The table below gives the maximum atomic spin moment and change in volume per atom of 14 point defects in crystals that contain aluminium. All values come from PBEsol calculations carried out in VASP 6.6.1.

| crystal | crystal structure | defect | max. spin moment of an atom (μB) | change in volume (%) |
|---|---|---|---|---|
| Al5Co2Ni2Ir | R3m | 20% Sn | 0.128 | 5.4 |
| GaAlN2 | R3m | Pb-doped, cell of 28 atoms | 0.137 | 4.7 |
| AlCo | NiAs type | 12.5% In | 0.652 | 3.9 |
| AlBO3 | R-3c | Ge-doped, cell of 40 atoms | 0.372 | 3.5 |
| Al2O3 | C2/m | 16.7% N | 0.520 | 2.8 |
| Al5GaN6 | P31m | 6.67% Cd | 0.138 | 2.6 |
| AlB5N6 | R3 | O-doped, cell of 48 atoms | 0.316 | 0.5 |
| AlN | zinc blende | 3.7% Co | 2.616 | 0.1 |
| Mn2AlB2 | Cmmm | 10% C | 0.501 | 0.0 |
| Ti4Nb3Al9 | P4/mmm | Mn-doped, cell of 32 atoms | 2.515 | -0.9 |
| Al2Cu | P-3m1 | Fe-doped, cell of 27 atoms | 1.506 | -1.0 |
| AlInS3 | R3c | Ti-doped, cell of 30 atoms | 0.685 | -1.3 |
| AlFeBi2O6 | R3 | Ti-doped, cell of 40 atoms | 3.895 | -2.0 |
| YAlO3 | R32 | 25% Ti | 0.754 | -4.8 |

Al5Co2Ni2Ir with 20% Sn shows the largest change in volume per atom in the table (5.4 %), while YAlO3 with 25% Ti shows the smallest (-4.8 %). On the whole, the maximum atomic spin moment falls as the change in volume per atom rises, although the trend admits exceptions. One exception concerns AlCo with 12.5% In and O-doped AlB5N6: AlCo with 12.5% In has the larger change in volume per atom, 3.9 % compared with 0.5 %, but its maximum atomic spin moment, 0.652 μB, is larger than the 0.316 μB of O-doped AlB5N6.